This table gathers outward shift of the neighbours and maximum shift of a host atom for 11 point defects in crystals that contain palladium. All of them came from EAM calculations run in LAMMPS.

```
crystal      crystal structure                                                                         defect  mean outward shift of neighbours (Å)  max. shift of a host atom (Å)
Fe4Co3Pd                 Im-3m                                                   Fe vacancy, cell of 31 atoms                                -0.105                           0.21
Cu2AgPd                 P4/mmm                                                   Cu vacancy, cell of 31 atoms                                -0.020                           0.13
Pd2Pt                    P-3m1                           Pd vacancy (next to 6 Pd and 6 Pt), cell of 23 atoms                                -0.038                           0.08
Fe2PdPt                 I4/mmm                                                   Pd vacancy, cell of 31 atoms                                -0.064                           0.07
PdPt                      R-3m                                                   Pd vacancy, cell of 31 atoms                                -0.052                           0.06
Fe6PdPt                 P4/mmm                                            Fe-on-Pd antisite, cell of 32 atoms                                -0.040                           0.05
AuPd3               Cu3Au type                                                   Pd vacancy, cell of 31 atoms                                -0.037                           0.04
Ni2PdPt                   Pmmm                                            Pd-on-Pt antisite, cell of 32 atoms                                 0.013                           0.02
AuPd                      R-3m  Pd-on-Au antisite, −0.5% biaxial strain in the (0001) plane, cell of 32 atoms                                -0.010                           0.01
Fe6Co3Ni2Pd               Cmmm              Ni-on-Fe antisite (next to 4 Co, 4 Fe and 4 Ni), cell of 24 atoms                                 0.003                           0.01
Ag6AuPd                 P4/mmm                                            Pd-on-Au antisite, cell of 32 atoms                                -0.009                           0.01
```

Broadly, the crystals with the larger maximum shifts of a host atom were those with the smaller outward shifts of the neighbours. One exception was the Cu vacancy in Cu2AgPd compared with the Pd vacancy in PdPt. Its maximum shift of a host atom was larger, at 0.13 Å versus 0.06 Å, but its outward shift of the neighbours, at -0.020 Å, was larger than the -0.052 Å of the Pd vacancy in PdPt. The mean outward shift of the neighbours was -0.051 Å for the 4 crystals that contain iron and -0.022 Å for the remainder.